Here we look at 10 crystals of space group Amm2. For each of them the table gives the density, Debye temperature, estimated Vickers hardness and maximum zone-centre phonon frequency without LO shift, calculated with GFN1-xTB in tblite.

```
crystal	density (g/cm³)	elastic Debye temperature (K)	estimated Vickers hardness (GPa)	max. phonon at Γ, no LO shift (cm⁻¹)
Al8As5P3	3.3	372	4.81	411.25
Al4AsP3	2.7	437	5.40	384.47
Al4As3P	3.5	352	4.59	392.53
Si7Sn	2.8	435	5.97	459.34
AlGa3SbAs3	4.9	261	3.85	291.94
B4AsP3	3.6	869	20.15	761.94
AlGa3SbP3	4.0	335	5.04	406.16
In8As5P3	5.2	203	2.65	338.14
Al4SbP3	3.0	386	4.86	415.69
Ga4SbAs3	5.1	256	3.97	224.21
```

The density of In8As5P3, 5.2 g/cm³, is the highest in the table, while that of Al4AsP3, 2.7 g/cm³, is the lowest. If we compare the Debye temperature with the density, we see a general tendency for a higher Debye temperature to come with a lower density.

An exception is B4AsP3. Its Debye temperature (869 K) is higher than that of Al4SbP3 (386 K), while its density (3.6 g/cm³) is higher than that of Al4SbP3 (3.0 g/cm³). Among the crystals, 3 contain gallium. Their mean density is 4.7 g/cm³, against 3.4 g/cm³ for the other crystals.